**Crystals that contain molybdenum: computed shear modulus, maximum zone-centre phonon frequency without LO shift, density and elastic constant C12**

For 13 crystals that contain molybdenum we compute the shear modulus, maximum zone-centre phonon frequency without LO shift, density and elastic constant C12 with r2SCAN+rVV10 in the unnamed code. The table gives the values.

```json
[
  {"crystal": "MoB2", "structure": "P6_3/mmc", "shear modulus (GPa)": 237.02, "max. phonon at Γ, no LO shift (cm⁻¹)": 919, "density (g/cm³)": 7.161, "C12 (GPa)": 136.3},
  {"crystal": "AlOs2Mo", "structure": "Heusler", "shear modulus (GPa)": 131.52, "max. phonon at Γ, no LO shift (cm⁻¹)": 325, "density (g/cm³)": 14.720, "C12 (GPa)": 234.9},
  {"crystal": "AlRu2Mo", "structure": "Heusler", "shear modulus (GPa)": 101.34, "max. phonon at Γ, no LO shift (cm⁻¹)": 323, "density (g/cm³)": 9.674, "C12 (GPa)": 218.3},
  {"crystal": "WMoO4", "structure": "P-6m2", "shear modulus (GPa)": 65.37, "max. phonon at Γ, no LO shift (cm⁻¹)": 749, "density (g/cm³)": 8.443, "C12 (GPa)": 191.6},
  {"crystal": "WMoS4", "structure": "P-6m2", "shear modulus (GPa)": 41.39, "max. phonon at Γ, no LO shift (cm⁻¹)": 472, "density (g/cm³)": 6.240, "C12 (GPa)": 60.2},
  {"crystal": "CrMoS4", "structure": "P-6m2", "shear modulus (GPa)": 38.53, "max. phonon at Γ, no LO shift (cm⁻¹)": 503, "density (g/cm³)": 4.451, "C12 (GPa)": 58.8},
  {"crystal": "WMoSe4", "structure": "P-6m2", "shear modulus (GPa)": 36.27, "max. phonon at Γ, no LO shift (cm⁻¹)": 354, "density (g/cm³)": 7.981, "C12 (GPa)": 44.2},
  {"crystal": "MoSe2", "structure": "P6_3/mmc", "shear modulus (GPa)": 34.77, "max. phonon at Γ, no LO shift (cm⁻¹)": 355, "density (g/cm³)": 6.805, "C12 (GPa)": 45.9},
  {"crystal": "Mo4Te3Se4S", "structure": "P3m1", "shear modulus (GPa)": 32.96, "max. phonon at Γ, no LO shift (cm⁻¹)": 410, "density (g/cm³)": 6.990, "C12 (GPa)": 38.5},
  {"crystal": "MoTeSe", "structure": "P6_3mc", "shear modulus (GPa)": 32.80, "max. phonon at Γ, no LO shift (cm⁻¹)": 325, "density (g/cm³)": 7.288, "C12 (GPa)": 37.3},
  {"crystal": "WMoTe4", "structure": "P-6m2", "shear modulus (GPa)": 31.08, "max. phonon at Γ, no LO shift (cm⁻¹)": 292, "density (g/cm³)": 8.514, "C12 (GPa)": 29.7},
  {"crystal": "ZrMoS4", "structure": "P-6m2", "shear modulus (GPa)": 24.17, "max. phonon at Γ, no LO shift (cm⁻¹)": 431, "density (g/cm³)": 4.319, "C12 (GPa)": 69.9},
  {"crystal": "Mo3Te5Se", "structure": "R3", "shear modulus (GPa)": 23.47, "max. phonon at Γ, no LO shift (cm⁻¹)": 306, "density (g/cm³)": 7.324, "C12 (GPa)": 30.1}
]
```

Sorting by elastic constant C12, we find that the shear modulus mostly rises along with it. ZrMoS4 departs from this tendency. Its elastic constant C12 is higher than that of WMoSe4 (69.9 GPa against 44.2 GPa), but its shear modulus is lower (24.17 GPa against 36.27 GPa). AlRu2Mo and MoB2 contradict the tendency too. The elastic constant C12 is 218.3 GPa for AlRu2Mo and 136.3 GPa for MoB2, so AlRu2Mo has the higher elastic constant C12, yet the shear modulus of AlRu2Mo, at 101.34 GPa, is lower than the value of 237.02 GPa for MoB2.